The table lists 14 crystals of two elements with their density of states near the Fermi level and mean nearest-neighbour distance. All values were calculated with AM05 in ABINIT.

| crystal | DOS within 0.2 eV of the Fermi level (states/eV per atom) | mean nearest-neighbour distance (Å) |
|---|---|---|
| NbAl (WC type) | 0.68 | 2.849 |
| TiAl (R-3m) | 1.08 | 2.845 |
| TiAl (WC type) | 1.24 | 2.830 |
| MgZn (CsCl type) | 0.32 | 2.825 |
| AlAg (R-3m) | 0.32 | 2.771 |
| AlAg (CsCl type) | 0.45 | 2.757 |
| TiAl (CsCl type) | 1.17 | 2.736 |
| NbP (WC type) | 0.25 | 2.520 |
| TaP (WC type) | 0.14 | 2.514 |
| AlNi (CsCl type) | 0.42 | 2.482 |
| ZrN (NiAs type) | 0.26 | 2.274 |
| ZrB2 (P6/mmm) | 0.10 | 2.056 |
| NbB2 (P6/mmm) | 0.33 | 2.000 |
| BN (WC type) | 0.21 | 1.798 |

The highest density of states near the Fermi level belongs to TiAl (WC type), with 1.24 states/eV per atom. The lowest density of states near the Fermi level belongs to ZrB2, with 0.10 states/eV per atom. Compare the mean nearest-neighbour distance with the density of states near the Fermi level. In most cases the crystal whose mean nearest-neighbour distance is larger also has the higher density of states near the Fermi level. NbP is an exception. Its mean nearest-neighbour distance is larger than that of NbB2 (2.520 Å against 2.000 Å). Yet its density of states near the Fermi level is lower: 0.25 states/eV per atom against 0.33 states/eV per atom. MgZn and TiAl (CsCl type) also break the pattern. MgZn has the larger mean nearest-neighbour distance, at 2.825 Å against 2.736 Å. Yet its density of states near the Fermi level is lower: 0.32 states/eV per atom against 1.17 states/eV per atom. With 2.771 Å and 2.736 Å, AlAg (R-3m) and TiAl (CsCl type) are nearly level in mean nearest-neighbour distance. In density of states near the Fermi level they differ clearly: 0.32 states/eV per atom against 1.17 states/eV per atom.